Calculated Young's modulus and bulk modulus of crystals that contain silicon

Listed below are the Young's modulus and bulk modulus of 15 crystals that contain silicon, each computed at the MACE-MPA-0 level with MACE 0.3.16.

```
crystal              Young's modulus (GPa)  bulk modulus (GPa)
Si3Sn5 (P-43m)                        53.5                  59
Si4Pb (I-4m2)                         68.2                  63
LaSi2Ge2 (P-3m1)                      41.8                  63
Si7Sn5 (P3m1)                         70.3                  66
SiGe3 (P-4m2)                        109.7                  76
Mg3Si2GeN6 (P31m)                    120.7                 128
Ti3VSi4 (Pmmm)                       131.2                 138
LuScSiGeO7 (P1)                      157.4                 145
Ni3PdSi3Ge (Pm)                      170.2                 149
Fe2SiGe (P2_1)                       254.0                 155
V2Ni6Si3Ge (P3m1)                     98.5                 173
Co3Mo3SiGe2 (P-6)                    202.5                 221
TaW2MoSi6Ge2 (I4mm)                  400.5                 246
Pt2W3Si4 (C2/m)                      217.3                 254
CoIr5Si2Ge (Pm)                      195.6                 262
```

Among these crystals, the bulk modulus reached its maximum of 262 GPa for CoIr5Si2Ge and its minimum of 59 GPa for Si3Sn5. A tendency was seen for the bulk modulus to be higher in crystals with a higher Young's modulus. An exception was Ti3VSi4, whose Young's modulus of 131.2 GPa exceeded the 98.5 GPa of V2Ni6Si3Ge, while its bulk modulus of 138 GPa was lower than the 173 GPa of V2Ni6Si3Ge.